Comparing electron affinity and minimum direct gap in films that contain nitrogen

The table below lists the electron affinity and minimum direct gap of 8 films that contain nitrogen. All values were calculated with r2SCAN in VASP. The atomic positions and cell shapes come from an earlier relaxation with PBE.

```json
[
  {"crystal": "YSc5N6(100)", "crystal structure": "C2/m", "film": "6.9 Å", "electron affinity (eV)": 3.27, "minimum direct gap (eV)": 0.6},
  {"crystal": "Sc3In2N5(110)", "crystal structure": "I4/mmm", "film": "4.6 Å", "electron affinity (eV)": 3.39, "minimum direct gap (eV)": 0.9},
  {"crystal": "Y3Sc2InN6(010)", "crystal structure": "–", "film": "7 Å, Y at the surface", "electron affinity (eV)": 2.26, "minimum direct gap (eV)": 1.2},
  {"crystal": "B2PN(11-20)", "crystal structure": "R3m", "film": "8.7 Å", "electron affinity (eV)": 4.45, "minimum direct gap (eV)": 1.3},
  {"crystal": "Ge3N4(0001)", "crystal structure": "P6_3/m", "film": "6.2 Å", "electron affinity (eV)": 5.05, "minimum direct gap (eV)": 1.4},
  {"crystal": "Ta3N5(001)", "crystal structure": "Cmcm", "film": "20.7 Å", "electron affinity (eV)": 3.40, "minimum direct gap (eV)": 1.7},
  {"crystal": "AlBN2(11-20)", "crystal structure": "R3m", "film": "7.2 Å", "electron affinity (eV)": 2.71, "minimum direct gap (eV)": 2.4},
  {"crystal": "Si2CN4(100)", "crystal structure": "Aea2", "film": "13.8 Å", "electron affinity (eV)": 2.61, "minimum direct gap (eV)": 4.2}
]
```

The minimum direct gap and the electron affinity show no clear connection in these results.